## Computed band gap, density, mean nearest-neighbour distance and formation energy for crystals that contain silicon

Here we have 14 crystals that contain silicon. For each one, the band gap, density, mean nearest-neighbour distance and formation energy were calculated with PBE in GPAW 26.7.0.

```
crystal,structure,band gap (eV),density (g/cm³),mean nearest-neighbour distance (Å),formation energy (eV/atom)
SiCO4,P-3m1,1.624,2.04,1.47,-1.310
SiO2,Pna2_1,5.648,2.16,1.64,-2.695
TiSi5C6,P31m,1.728,3.28,1.90,-0.172
Li4SiGeSe6,Cm,1.607,3.46,2.39,-0.834
Si3CO8,C2/m,3.201,3.85,1.66,-1.652
Ti2CrSi6,C222,0.000,4.33,2.51,-0.455
SiGe4,C2/m,0.262,4.57,2.45,0.015
SiGe2SnO8,C2/c,1.467,5.83,1.86,-1.784
TiWMo2Si8,I-4m2,0.000,6.51,2.63,-0.427
TiTaNb2Si4,Pmm2,0.000,6.97,2.60,-0.371
LaCo2SiGe,I4mm,0.000,7.09,2.48,-0.649
TiSiPb2O6,P4/mmm,1.480,8.46,2.04,-2.017
TiPtSiGe,Pmc2_1,0.000,8.75,2.52,-0.487
Hf2TiMoSi2,P2_1/m,0.000,9.07,2.62,-0.717
```

- Compare SiO2 and Si3CO8. Their mean nearest-neighbour distance is nearly the same, 1.64 Å and 1.66 Å. Their band gap is clearly different, 5.648 eV and 3.201 eV.
- Now compare the mean nearest-neighbour distance with the band gap. Crystals whose mean nearest-neighbour distance is larger mostly have a smaller band gap. This is a tendency, not a strict rule.
- Li4SiGeSe6 and SiGe2SnO8 break the pattern. The mean nearest-neighbour distance of Li4SiGeSe6 is larger: 2.39 Å against 1.86 Å. But its band gap is larger: 1.607 eV against 1.467 eV.
- Look at the 5 crystals that contain oxygen. On average their band gap is 2.684 eV. For the rest it is 0.400 eV.